**Crystals of three elements compared by mean nearest-neighbour distance, minimum direct gap, maximum zone-centre phonon frequency without LO shift and refractive index**

The following table gathers the mean nearest-neighbour distance, minimum direct gap, maximum zone-centre phonon frequency without LO shift and refractive index of 6 crystals of three elements. All values come from calculations with PBE+D3(BJ), carried out in VASP.

| crystal | mean nearest-neighbour distance (Å) | minimum direct gap (eV) | max. phonon at Γ, no LO shift (cm⁻¹) | long-wavelength refractive index |
|---|---|---|---|---|
| AlOF (Pmmn) | 1.852 | 5.6 | 825.62 | 1.571 |
| Au2IBr (I4_1md) | 2.475 | 2.0 | 220.91 | 2.387 |
| W3MoS8 (R3m) | 2.404 | 1.6 | 443.65 | 3.476 |
| BiTeF (P6_3mc) | 2.705 | 1.4 | 212.90 | 3.122 |
| WMo3Se8 (P-6m2) | 2.530 | 1.4 | 349.94 | 3.748 |
| Ag2ICl (P4mm) | 2.721 | 1.3 | 163.18 | 2.403 |

The mean nearest-neighbour distance ranges from 1.852 Å for AlOF up to 2.721 Å for Ag2ICl. We can see a general tendency here: where the mean nearest-neighbour distance is larger, the maximum zone-centre phonon frequency without LO shift is mostly lower. Looking closely, WMo3Se8 and Au2IBr do not fit the pattern. The mean nearest-neighbour distance is 2.530 Å for WMo3Se8 and 2.475 Å for Au2IBr, while the maximum zone-centre phonon frequency without LO shift is 349.94 cm⁻¹ for WMo3Se8 and 220.91 cm⁻¹ for Au2IBr, so the maximum zone-centre phonon frequency without LO shift of WMo3Se8 is higher.